### Computed band gaps for a set of crystals of space group Pm

For 15 crystals of space group Pm, the table gives the band gaps as calculated with LDA. The calculations were run in GPAW. The calculations start from structures that were relaxed earlier with rVV10. No calculation is involved in the mean atomic mass, which is obtained from the formula.

| crystal | band gap (eV) | mean atomic mass (u) |
|---|---|---|
| WMoO6 | 1.36 | 47.0 |
| MgGeSn2O4 | 1.04 | 49.8 |
| W4Te7Se | 0.74 | 142.3 |
| Ge4Te2SeS | 0.66 | 82.1 |
| Mo4Te7Se | 0.63 | 113.0 |
| GeSnSeS | 0.58 | 75.6 |
| Ge4Te3S | 0.36 | 88.2 |
| Sn2Pb6Te3Se5 | 0.20 | 141.1 |
| WMoTe4 | 0.00 | 131.7 |
| ZrMo3Te8 | 0.00 | 116.7 |
| Zr4Te3Se4S | 0.00 | 91.3 |
| Sn4Te3Se4S | 0.00 | 100.5 |
| Ti4Te3Se4S | 0.00 | 76.9 |
| ZnSnS2 | 0.00 | 62.1 |
| TiSnPb2S6 | 0.00 | 77.3 |

The crystals GeSnSeS and Ti4Te3Se4S have nearly the same mean atomic mass, 75.6 u and 76.9 u, but clearly different values of the band gap, 0.58 eV and 0.00 eV. In this table, the mean atomic mass and the band gap show no clear relation to each other. If only the 3 crystals that contain tungsten are considered, the mean band gap is 0.70 eV. The remaining crystals give a mean of 0.29 eV. Not every crystal considered here is necessarily one that can be made, and calculations like these do not settle the question. Some exist only on paper.